## Calculated values of extinction coefficient at 589 nm, minimum direct gap, refractive index at 193 nm and refractive index at 589 nm for crystals that contain oxygen

Listed below are the extinction coefficient at 589 nm, minimum direct gap, refractive index at 193 nm and refractive index at 589 nm of 8 crystals that contain oxygen, as calculated with TM in VASP 6.6.1.

| crystal | structure | extinction coefficient at 589 nm | minimum direct gap (eV) | refractive index at 193 nm | refractive index at 589 nm |
|---|---|---|---|---|---|
| Sr2ZrTiO6 | P4/mmm | 0.00 | 2.254 | 2.36 | 2.5 |
| ZrTiPb2O6 | P4/mmm | 0.01 | 1.731 | 2.31 | 3.0 |
| Ca2ZrTiO6 | P4/mmm | 0.00 | 2.146 | 2.07 | 2.4 |
| GeSiO3 | cubic perovskite | 0.00 | 2.401 | 1.86 | 2.9 |
| ZrGeO3 | cubic perovskite | 0.27 | 1.794 | 1.45 | 3.5 |
| HfGeO3 | cubic perovskite | 0.26 | 1.845 | 1.39 | 3.4 |
| TiGeO3 | cubic perovskite | 0.05 | 2.091 | 1.36 | 3.6 |
| GeSnO3 | cubic perovskite | 0.00 | 2.419 | 0.75 | 3.1 |

The highest refractive index at 589 nm in the table is found for TiGeO3 (3.6), and the lowest refractive index at 589 nm for Ca2ZrTiO6 (2.4). In most cases, the refractive index at 589 nm is higher where the extinction coefficient at 589 nm is higher. The tendency does not hold for ZrTiPb2O6 and GeSnO3. With an extinction coefficient at 589 nm of 0.01, ZrTiPb2O6 exceeds GeSnO3 (0.00), but its refractive index at 589 nm, 3.0, is lower than that of GeSnO3, 3.1. The 5 crystals that contain germanium have a mean refractive index at 589 nm of 3.3, compared with 2.6 for the remaining crystals. The refractive index at 589 nm diminishes monotonically as one element is moved down its group: TiGeO3 3.6, ZrGeO3 3.5, HfGeO3 3.4.